Below are the density, formation energy, density of states near the Fermi level and mean nearest-neighbour distance of 15 crystals that contain tungsten. We calculated them with PBE, using CP2K.

| crystal | structure | density (g/cm³) | formation energy (eV/atom) | DOS within 0.2 eV of the Fermi level (states/eV per atom) | mean nearest-neighbour distance (Å) |
|---|---|---|---|---|---|
| NbWSe4 | Cmmm | 7.195 | −0.352 | 0.746 | 2.53 |
| Al3W | I4/mmm | 7.213 | −0.084 | 0.668 | 2.71 |
| TiWO4 | I-4m2 | 7.341 | −2.386 | 0.338 | 1.96 |
| ZrWC2 | P-6m2 | 10.578 | −0.152 | 0.654 | 2.24 |
| ZrHfNb2WN5 | Imm2 | 10.620 | −1.168 | 0.343 | 2.18 |
| CrWB2 | Amm2 | 11.308 | −0.429 | 0.584 | 2.03 |
| TiTaWC3 | P3m1 | 11.773 | −0.560 | 0.366 | 2.19 |
| TiRh2W | P4/mmm | 12.132 | −0.398 | 0.897 | 2.74 |
| CrWN | P4/nmm | 12.938 | −0.216 | 0.502 | 2.07 |
| PdWGe | P-62m | 12.947 | 0.182 | 0.708 | 2.50 |
| WGe | WC type | 13.152 | 0.296 | 0.304 | 2.59 |
| Hf4WC5 | R-3m | 13.416 | −0.869 | 0.196 | 2.27 |
| CuW3 | P2/m | 16.765 | 0.315 | 0.692 | 2.65 |
| Ta2W | I4/mmm | 17.398 | −0.071 | 0.939 | 2.79 |
| PtW3 | P2/m | 19.401 | 0.092 | 0.749 | 2.67 |

Of all the crystals here, Ta2W has the highest density of states near the Fermi level: 0.939 states/eV per atom. At the other end sits Hf4WC5, with 0.196 states/eV per atom. Crystals with a higher density of states near the Fermi level tend to have a larger mean nearest-neighbour distance as well. The rule is not strict. Compare CrWB2 and WGe. CrWB2 has the higher density of states near the Fermi level, 0.584 states/eV per atom against 0.304 states/eV per atom. But its mean nearest-neighbour distance, 2.03 Å, is smaller than the 2.59 Å of WGe. Split the table in two. The 3 crystals that contain carbon have a mean density of states near the Fermi level of 0.405 states/eV per atom. The others have a mean of 0.622 states/eV per atom.